The table below lists Debye temperature, longitudinal speed of sound, elastic constant C11 and minimum direct gap for 16 crystals of three elements, all calculated with LDA in SIESTA.

```
crystal                    elastic Debye temperature (K)  longitudinal speed of sound (km/s)  C11 (GPa)  minimum direct gap (eV)
B2PN (P-4m2)                                      1324.3                               12.80     533.06                     0.43
LiTaO2 (P6_3/mmc)                                  558.6                                5.90     507.78                     1.93
Sc2AlN3 (P-3m1)                                    952.4                               10.29     479.54                     1.70
BaSnO3 (cubic perovskite)                          529.8                                6.48     310.41                     1.07
B2SbAs (P-4m2)                                     552.1                                6.64     266.91                     1.03
MgGeN2 (P3m1)                                      586.3                                7.31     250.83                     0.20
LiTaO3 (R3c)                                       533.8                                5.89     248.64                     3.73
YNiBi (half-Heusler)                               304.6                                4.42     203.17                     1.01
LiCu3O2 (R-3m)                                     147.5                                4.78     124.53                     1.34
NaLi5P2 (P3m1)                                     578.3                                7.10      94.83                     1.82
MgCdSe2 (P-4m2)                                    203.6                                4.03      80.75                     1.51
Mg2PBr (R3m)                                       232.2                                4.36      68.78                     0.33
Mg3Te2Se (P3m1)                                    204.1                                4.02      63.52                     1.89
KLiSe (P4/nmm)                                     289.0                                4.29      61.42                     2.74
RbLiSe (P4/nmm)                                    218.6                                3.46      53.81                     2.51
MgCdTe2 (I-42d)                                    170.8                                3.51      53.16                     1.62
```

There is a general tendency for a higher Debye temperature to come with a higher longitudinal speed of sound. Not every pair follows it. For RbLiSe the Debye temperature is 218.6 K and for LiCu3O2 it is 147.5 K, but the longitudinal speed of sound of RbLiSe (3.46 km/s) is lower than that of LiCu3O2 (4.78 km/s). The longitudinal speed of sound of B2PN is highest in the table at 12.80 km/s, while that of RbLiSe is lowest at 3.46 km/s.